### Calculated substitution energy and density of states near the Fermi level of lead-doped crystals

The table below collects the substitution energy and density of states near the Fermi level of 12 lead-doped crystals, all of them calculated with r2SCAN in the unnamed plane-wave code.

| crystal | crystal structure | defect | substitution energy (eV) | DOS within 0.4 eV of the Fermi level (states/eV per atom) |
|---|---|---|---|---|
| Cu2Sb | P4/nmm | Pb-doped, cell of 24 atoms | 0.39 | 0.29 |
| VO2 | P4_2/mnm | Pb-doped, cell of 24 atoms | 5.58 | 0.35 |
| In4Te3 | R-3m | Pb-doped, cell of 28 atoms | -0.20 | 0.39 |
| Al3In | I4/mmm | Pb-doped, cell of 32 atoms | 0.94 | 0.41 |
| In2Pt | antifluorite | Pb-doped, cell of 24 atoms | 0.69 | 0.41 |
| InTe | rock salt | Pb-doped, cell of 32 atoms | -0.01 | 0.43 |
| HfTi4N4 | I4/m | Pb-doped, cell of 36 atoms | 7.80 | 0.46 |
| Fe6Ge2B | P-62m | Pb-doped, cell of 27 atoms | 2.40 | 0.47 |
| NbWMo | P3m1 | Pb-doped, cell of 27 atoms | 2.73 | 0.54 |
| Th2Sn3Bi3 | R-3m | Pb-doped, cell of 32 atoms | 0.04 | 0.56 |
| Sc6In2O | Fm-3m | Pb-doped, cell of 36 atoms | 0.19 | 1.05 |
| Ti3In | P6_3/mmc | Pb-doped, cell of 24 atoms | 0.20 | 1.08 |

Of the crystals listed, Pb-doped HfTi4N4 has the highest substitution energy, 7.80 eV, and Pb-doped In4Te3 the lowest, at -0.20 eV. As far as this set of crystals is concerned, the substitution energy gives no clear indication of the density of states near the Fermi level. Among the 6 crystals that contain indium, the substitution energy is 0.30 eV on average, while the remaining crystals give a mean of 3.16 eV.